Values of densities in crystals of three elements

For 11 crystals of three elements, we calculated the densities with LDA, using Quantum ESPRESSO. The results are collected in the table below. The mean atomic mass is not produced by the calculations but is fixed by the formula.

| crystal | structure | density (g/cm³) | mean atomic mass (u) |
|---|---|---|---|
| ZnCd2Te3 | I-4m2 | 6.0 | 112.2 |
| La2TeS | P4/mmm | 6.4 | 109.4 |
| CdHg3S4 | P-43m | 7.1 | 105.3 |
| Al3GaSb4 | Pm | 4.7 | 79.7 |
| LiAg2Ge | Heusler | 8.2 | 73.8 |
| SiGe2Sn | P-4m2 | 5.1 | 73.0 |
| TaAgO3 | Fd-3m | 8.2 | 67.4 |
| Ba2Cl3F | Pn-3m | 3.9 | 66.7 |
| Al4SbAs3 | Amm2 | 4.0 | 56.8 |
| Al3BN4 | P-43m | 3.4 | 18.5 |
| NaLiO | half-Heusler | 2.3 | 15.3 |

Averaged over the 3 crystals that contain aluminium, the density is 4.0 g/cm³. For the remaining crystals it is 5.9 g/cm³. On the whole, the mean atomic mass rises with the density. One departure concerns LiAg2Ge and ZnCd2Te3. With 8.2 g/cm³, LiAg2Ge has a higher density than ZnCd2Te3 with 6.0 g/cm³, but its mean atomic mass is lower: 73.8 u compared with 112.2 u. ZnCd2Te3 has heavier atoms than LiAg2Ge, yet it is less dense. The reason is the volume per atom, which is 30.886 Å³ for ZnCd2Te3 and 15.032 Å³ for LiAg2Ge.